Calculated mean nearest-neighbour distance, Young's modulus and elastic constant C11 for crystals of three elements

Below are the calculated mean nearest-neighbour distance, Young's modulus and elastic constant C11 of 10 crystals of three elements. The calculations used PET-MAD-S 1.6 as implemented in UPET 0.3.1.

| crystal | structure | mean nearest-neighbour distance (Å) | Young's modulus (GPa) | C11 (GPa) |
|---|---|---|---|---|
| ZnSiN2 | R-3m | 1.984 | 301.79 | 541 |
| TiMo3N4 | P-6m2 | 2.137 | 424.41 | 454 |
| Hf2TaC3 | I4/mmm | 2.262 | 399.63 | 442 |
| BaTaO3 | cubic perovskite | 2.212 | 252.00 | 369 |
| HfNb2C | P6_3/mmc | 2.430 | 134.23 | 244 |
| TaNbTe8 | P422 | 2.896 | 47.44 | 71 |
| Li2AlAg | F-43m | 2.718 | 68.52 | 63 |
| Mg3CdTe4 | P-43m | 2.802 | 31.17 | 44 |
| La2I3Br3 | P-6 | 3.210 | 36.08 | 38 |
| Tl3Br2Cl | P-6m2 | 3.290 | 18.72 | 23 |

Of all the entries, Tl3Br2Cl reaches the largest mean nearest-neighbour distance and ZnSiN2 the smallest, with 3.290 Å and 1.984 Å respectively. There is a general tendency for a larger mean nearest-neighbour distance to go with a lower elastic constant C11. The comparison of Hf2TaC3 with BaTaO3 runs against the tendency: the mean nearest-neighbour distance of Hf2TaC3 is larger (2.262 Å against 2.212 Å), whereas its elastic constant C11 is higher (442 GPa against 369 GPa).